For 13 films that contain nitrogen, the work function and density of states near the Fermi level given here were computed at the PBE level using GPAW 26.7.0.

| crystal | crystal structure | film | work function (eV) | DOS within 0.2 eV of the Fermi level (states/eV per atom) |
|---|---|---|---|---|
| Ta3Mo3C2N4(10-10) | – | 8 Å, C at the surface | 4.635 | 0.44 |
| TaWN2(11-20) | P-6m2 | 8.7 Å | 4.446 | 0.35 |
| TaMoN2(10-10) | – | 8 Å, N at the surface | 4.357 | 0.46 |
| Ti3Ta2N5(110) | – | 8 Å, Ta at the surface | 4.051 | 0.58 |
| HfTi2N3(10-10) | P-3m1 | 10.7 Å | 4.039 | 0.47 |
| Hf3NbN4(100) | C2/m | 5.2 Å | 4.036 | 0.80 |
| Ta2VN3(11-20) | – | 9 Å, V at the surface | 4.029 | 0.30 |
| Ta5Nb2N7(11-20) | – | 10 Å, Nb at the surface | 4.013 | 0.44 |
| Hf2TiN3(10-10) | P-3m1 | 5.5 Å | 3.922 | 0.40 |
| HfN(10-10) | NiAs type | 10.9 Å | 3.790 | 0.39 |
| HfTiN(010) | Cmmm | 15.1 Å | 3.575 | 0.77 |
| Ti2N(001) | rutile | 4.6 Å | 3.472 | 1.08 |
| Zr2CN(110) | P4/mmm | 4.7 Å | 2.653 | 0.35 |

The work functions and densities of states near the Fermi level listed here do not follow each other in any evident way. Hf3NbN4(100) and Ta2VN3(11-20) have nearly the same work function (4.036 eV and 4.029 eV) but clearly different densities of states near the Fermi level (0.80 states/eV per atom and 0.30 states/eV per atom).